For 12 single layers, mean nearest-neighbour distance and effective hole mass were computed at the r2SCAN level using VASP 6.6.1 and are summarized in the table.

\begin{tabular}{lrr}
\hline
crystal & mean nearest-neighbour distance (Å) & hole mass (mₑ) \\
\hline
GeTe & 2.717 & 0.15 \\
ZrHfSe4 & 2.675 & 0.20 \\
ZrHf3SeS7 & 2.550 & 0.26 \\
BiAs3Te3Se3 & 2.680 & 0.37 \\
HfSn3S8 & 2.560 & 0.38 \\
W2MoTe3Se2S & 2.553 & 0.50 \\
LaYGeI2 & 3.087 & 0.54 \\
WMo3Te2Se6 & 2.564 & 0.58 \\
Mo4Te3Se4S & 2.539 & 0.64 \\
SbPO4 & 1.608 & 1.48 \\
MoTeS & 2.525 & 3.58 \\
ZnSn3O4 & 2.086 & 4.97 \\
\hline
\end{tabular}

In most cases the mean nearest-neighbour distance is smaller where the effective hole mass is larger. LaYGeI2 deviates from this trend: its effective hole mass (0.54 mₑ) exceeds that of ZrHf3SeS7 (0.26 mₑ), yet its mean nearest-neighbour distance (3.087 Å) is larger than that of ZrHf3SeS7 (2.550 Å). Among the listed crystals, mean nearest-neighbour distance is largest for LaYGeI2 (3.087 Å) and smallest for SbPO4 (1.608 Å).